We consider 7 crystals of space group P-6m2 that contain arsenic. Their mean nearest-neighbour distance and formation energy were computed in CP2K 2026.2 at the PBE+D3 level and are listed below. The mean atomic mass depends only on the formula. It is therefore not an outcome of the calculations.

```
crystal,mean atomic mass (u),mean nearest-neighbour distance (Å),formation energy (eV/atom)
Hg3AsP,142,2.62,0.2779
Cd3AsP,89,2.61,0.0079
Cu3AsP,59,2.27,0.2234
Zn3AsP,60,2.40,-0.1255
AlBAs2,47,2.20,0.6155
Ba2Ag2AsP,99,2.91,-0.7906
AlBAsN,32,1.88,-0.1994
```

Crystals with a larger mean nearest-neighbour distance tend to have a higher mean atomic mass as well. The rule is not strict. Not every pair follows this. Ba2Ag2AsP has a mean nearest-neighbour distance of 2.91 Å, and Hg3AsP one of 2.62 Å. The mean atomic mass of Ba2Ag2AsP is lower, however, at 99 u compared with 142 u.

A similar mean nearest-neighbour distance does not imply a similar mean atomic mass. For Hg3AsP the values are 2.62 Å and 142 u. For Cd3AsP they are 2.61 Å and 89 u. The series Zn3AsP 2.40 Å, Cd3AsP 2.61 Å, Hg3AsP 2.62 Å follows one group downwards. At each step the mean nearest-neighbour distance becomes larger. The mean nearest-neighbour distance spans a range from 1.88 Å for AlBAsN to 2.91 Å for Ba2Ag2AsP.